Calculated elastic constant C12, density, c-axis product of resistivity and mean free path and c-axis Drude plasma energy of crystals that contain palladium

Each row gives the elastic constant C12, density, c-axis product of resistivity and mean free path and c-axis Drude plasma energy of one of 11 crystals that contain palladium, as calculated with PBEsol in VASP.

| crystal | structure | C12 (GPa) | density (g/cm³) | c-axis product of resistivity and mean free path (×10⁻¹⁶ Ω m²) | c-axis Drude plasma energy (eV) |
|---|---|---|---|---|---|
| Y3Zn2Pd | P4/mmm | 58 | 6.5 | 26.6 | 2.669 |
| Hf2Al3Pd | R-3m | 72 | 9.0 | 11.2 | 4.043 |
| In3NiPd | P3m1 | 86 | 9.1 | 19.4 | 4.488 |
| Hf2Pd | I4/mmm | 101 | 13.7 | 12.2 | 4.681 |
| NiPdSn2 | P-3m1 | 112 | 9.2 | 17.6 | 4.762 |
| In2AuPd2 | P3m1 | 112 | 11.2 | 17.0 | 4.834 |
| InAuPdSb | P3m1 | 101 | 10.7 | 16.0 | 5.052 |
| PdS | NiAs type | 157 | 7.3 | 8.5 | 5.873 |
| LaPd2Ge2 | I4/mmm | 68 | 8.7 | 8.6 | 6.156 |
| HgPd | P4/mmm | 113 | 14.9 | 9.1 | 7.913 |
| InAu2Pd | I-4m2 | 143 | 15.0 | 7.7 | 8.377 |

Crystals with a higher elastic constant C12 mostly have a higher c-axis Drude plasma energy as well. NiPdSn2 goes against this: its elastic constant C12 is higher than that of LaPd2Ge2 (112 GPa against 68 GPa), yet its c-axis Drude plasma energy is lower (4.762 eV against 6.156 eV). Nearly equal elastic constant C12 does not mean nearly equal c-axis Drude plasma energy. For NiPdSn2 and HgPd the elastic constant C12 is 112 GPa and 113 GPa, the c-axis Drude plasma energy 4.762 eV and 7.913 eV.